Films with (101) faces that contain oxygen: mean nearest-neighbour distance, minimum direct gap and ionisation energy

All values in the table were calculated with r2SCAN+D3(BJ) using the unnamed code. They cover the mean nearest-neighbour distance, minimum direct gap and ionisation energy of 6 films with (101) faces that contain oxygen.

```
crystal,crystal structure,film,mean nearest-neighbour distance (Å),minimum direct gap (eV),ionisation energy (eV)
SnO2(101),rutile,10.8 Å,2.022,1.3,7.5
Zr5Se2O8(101),–,"15 Å, Se at the surface",2.183,1.6,6.3
Zr5S2O8(101),–,"15 Å, S at the surface",2.164,2.6,7.4
ZrO2(101),–,"15 Å, O at the surface",2.072,4.3,7.1
SiO2(101),rutile,9.0 Å,1.677,4.9,7.3
BeO(101),P4_2/mnm,9.3 Å,1.558,6.2,7.5
```

- Crystals with a larger mean nearest-neighbour distance tend to have a smaller minimum direct gap.
- Zr5S2O8(101) and SnO2(101) do not follow this: Zr5S2O8(101) has the larger mean nearest-neighbour distance (2.164 Å against 2.022 Å), but its minimum direct gap is larger (2.6 eV against 1.3 eV).
- BeO(101) has the largest minimum direct gap in the table (6.2 eV), and SnO2(101) has the smallest minimum direct gap (1.3 eV).